# Effective electron mass, volume per atom and minimum direct gap of crystals of four elements

What follows are the calculated effective electron mass, volume per atom and minimum direct gap of 8 crystals of four elements. The method was PBE+D3(BJ), and the program was the unnamed code. The calculations did not produce the mean atomic mass. It follows from the formula of each crystal.

```
crystal     structure  mean atomic mass (u)  electron mass (mₑ)  volume per atom (Å³)  minimum direct gap (eV)
BiSb3Te3S3        R3m                 105.3                 0.2                27.828                     0.36
SrHgPBr          Pmm2                  99.8                 0.3                29.233                     0.93
HgPbTeSe          R3m                 153.6                 0.5                35.309                     0.89
WMo3SeS7         P3m1                  64.6                 0.7                17.621                     1.18
TiSn3SeS7          Cm                  58.9                 0.8                22.120                     0.36
Lu2PBrCl2        P2/m                  88.6                 0.8                30.249                     1.97
LiSiH3O3       Pna2_1                  10.8                 1.2                10.111                     4.92
LiH3Se3C       Pna2_1                  32.4                 4.3                20.084                     1.93
```

At the top of the effective electron mass scale sits LiH3Se3C, with 4.3 mₑ. At the bottom sits BiSb3Te3S3, with 0.2 mₑ. The effective electron mass and the mean atomic mass mostly pull in opposite directions. A larger effective electron mass usually comes with a lower mean atomic mass. HgPbTeSe and BiSb3Te3S3 break the pattern. The effective electron mass of HgPbTeSe, 0.5 mₑ, is larger than the 0.2 mₑ of BiSb3Te3S3. Even so, its mean atomic mass is higher: 153.6 u against 105.3 u.